Results on densities of states near the Fermi level for crystals that contain platinum

For 11 crystals that contain platinum, the densities of states near the Fermi level have been calculated with PBE, using GPAW 26.7.0. The results are collected in the table below. The geometries were not relaxed in the present calculations. They had been relaxed earlier with PBEsol. Unlike the other columns, the mean atomic mass was not calculated but derived from the formula.

| crystal | structure | DOS within 0.2 eV of the Fermi level (states/eV per atom) | mean atomic mass (u) |
|---|---|---|---|
| Fe3NiPt | P4mm | 0.83 | 84.3 |
| AgPt | R-3m | 0.40 | 151.5 |
| LuZrPt4 | F-43m | 0.64 | 174.4 |
| Ti2PtRh | P4/mmm | 1.18 | 98.4 |
| Li6PtPb2 | P-62m | 0.23 | 72.3 |
| NiPtSiGe | Pmc2_1 | 0.25 | 88.6 |
| PtSi | P2_13 | 0.23 | 111.6 |
| PtSn2 | fluorite | 0.34 | 144.2 |
| KPtS6I | P312 | 0.83 | 61.5 |
| CoPdPt | P3m1 | 1.03 | 120.1 |
| Al4Pt2W3 | C222 | 0.70 | 116.6 |

For these crystals, mean atomic mass and density of states near the Fermi level appear to vary independently of each other.